# Crystals of space group P-4m2, mean nearest-neighbour distance, longitudinal speed of sound and Debye temperature

For 17 crystals of space group P-4m2 I calculated the mean nearest-neighbour distance, longitudinal speed of sound and Debye temperature with PET-OMat-S+D3(BJ), running the calculations in UPET 0.3.1. The table lists the results.

| crystal | mean nearest-neighbour distance (Å) | longitudinal speed of sound (km/s) | elastic Debye temperature (K) |
|---|---|---|---|
| InAlN2 | 1.98 | 6.96 | 539.40 |
| Ga3InN4 | 1.99 | 6.64 | 536.24 |
| ScInN2 | 2.12 | 6.07 | 396.80 |
| YScN2 | 2.16 | 6.51 | 393.56 |
| CuInS2 | 2.34 | 4.68 | 271.87 |
| Zn2SeS | 2.37 | 4.81 | 305.68 |
| ZrTiCo2P2 | 2.37 | 7.19 | 559.22 |
| Al4AsP3 | 2.38 | 7.22 | 484.02 |
| Ga2AsP | 2.39 | 5.32 | 362.81 |
| ZrTiCo2As2 | 2.44 | 6.18 | 472.78 |
| GaAlAs2 | 2.46 | 5.24 | 348.05 |
| Mg2SeS | 2.48 | 5.21 | 280.02 |
| ZrTiCo2Sb2 | 2.56 | 5.67 | 410.36 |
| ZrTiCo2Bi2 | 2.62 | 4.71 | 326.56 |
| Ga3InSb4 | 2.68 | 3.83 | 226.65 |
| AlGaIn2Sb4 | 2.72 | 3.72 | 210.00 |
| AlInBi2 | 2.81 | 3.05 | 162.75 |

On the whole, a higher longitudinal speed of sound goes with a smaller mean nearest-neighbour distance in this table. Against this tendency, the mean nearest-neighbour distance of ZrTiCo2Sb2 (2.56 Å) is larger than that of CuInS2 (2.34 Å), although ZrTiCo2Sb2 has a higher longitudinal speed of sound (5.67 km/s against 4.68 km/s). Al4AsP3 is a further exception when compared with ScInN2. Its longitudinal speed of sound of 7.22 km/s is higher than the 6.07 km/s of ScInN2, and still its mean nearest-neighbour distance of 2.38 Å is larger than the 2.12 Å of ScInN2. Along ZrTiCo2P2 2.37 Å, ZrTiCo2As2 2.44 Å, ZrTiCo2Sb2 2.56 Å, ZrTiCo2Bi2 2.62 Å, only one element changes, down a group, and each step raises the mean nearest-neighbour distance. The mean nearest-neighbour distance ranges from 1.98 Å for InAlN2 up to 2.81 Å for AlInBi2.